## Results for crystals of space group I-42m: density, band gap, formation energy and effective hole mass

Listed below are the density, band gap, formation energy and effective hole mass of 6 crystals of space group I-42m, each of them calculated at the r2SCAN level with the unnamed code.

| crystal | density (g/cm³) | band gap (eV) | formation energy (eV/atom) | hole mass (mₑ) |
|---|---|---|---|---|
| CdAg2SiTe4 | 5.70 | 0.643 | −0.22 | 0.21 |
| Al4GeSb2Te | 4.07 | 1.328 | −0.27 | 0.22 |
| MgAg2SnS4 | 4.23 | 0.971 | −0.67 | 0.47 |
| Zr2HfSnO8 | 7.42 | 4.447 | −3.23 | 1.64 |
| KLaHf2O6 | 7.69 | 4.571 | −3.52 | 1.29 |
| SrCaHf2O6 | 7.26 | 4.781 | −3.62 | 0.92 |

The effective hole mass and the density broadly move together in this set, so that crystals with a larger effective hole mass mostly show a higher density as well. An exception can be seen in Al4GeSb2Te compared with CdAg2SiTe4, since Al4GeSb2Te has a larger effective hole mass (0.22 mₑ as opposed to 0.21 mₑ) but a lower density (4.07 g/cm³ as opposed to 5.70 g/cm³). The highest density in the table is found for KLaHf2O6, namely 7.69 g/cm³, and the lowest for Al4GeSb2Te, namely 4.07 g/cm³.